The static permittivity and minimum optical phonon frequency of 7 crystals of space group P4mm appear in the table that follows. They come from calculations with r2SCAN, carried out in the unnamed code.

```
crystal      static relative permittivity  min. optical phonon at Γ (cm⁻¹)
CaTiO3                              44.36                              143
Sr2Li2SeSF2                         10.02                               89
Sr2Cu2SeSF2                         12.40                               56
CsNbO3                              31.55                               89
RbNbO3                              29.82                              114
LiNbO3                              33.52                              182
MgTiO3                              12.61                              102
```

The static permittivity and the minimum optical phonon frequency broadly rise together: the crystals with a higher static permittivity are, for the most part, those with a higher minimum optical phonon frequency. Compare CsNbO3 with MgTiO3. The static permittivity of CsNbO3 is higher (31.55 against 12.61), while its minimum optical phonon frequency is lower (89 cm⁻¹ against 102 cm⁻¹).